Calculated effective electron mass, minimum direct gap and effective hole mass for crystals of space group P3m1 that contain nitrogen

The table below lists the effective electron mass, minimum direct gap and effective hole mass of 9 crystals of space group P3m1 that contain nitrogen, all calculated with WC in FLEUR MaX-R8.1. For the geometry, the structures were taken as relaxed earlier with PBE.

```
crystal,electron mass (mₑ),minimum direct gap (eV),hole mass (mₑ)
Al2GaInN4,0.185,1.010,0.609
ZnSiN2,0.213,0.625,0.590
YAl2GaN4,0.219,2.086,0.853
Sc2InBN4,0.230,1.038,0.554
Sc2AlInN4,0.247,1.591,0.598
ScAl2GaN4,0.256,2.727,0.651
YScAlN3,0.282,1.471,0.422
YAlN2,0.294,2.482,1.714
B2PN,0.413,0.902,0.326
```

As a general pattern, the minimum direct gap tends to be larger where the effective hole mass is larger. Some crystals may not follow it. Looking closely, Al2GaInN4 and YScAlN3 do not fit the pattern. The effective hole mass is 0.609 mₑ for Al2GaInN4 and 0.422 mₑ for YScAlN3, while the minimum direct gap is 1.010 eV for Al2GaInN4 and 1.471 eV for YScAlN3, so the minimum direct gap of Al2GaInN4 is smaller.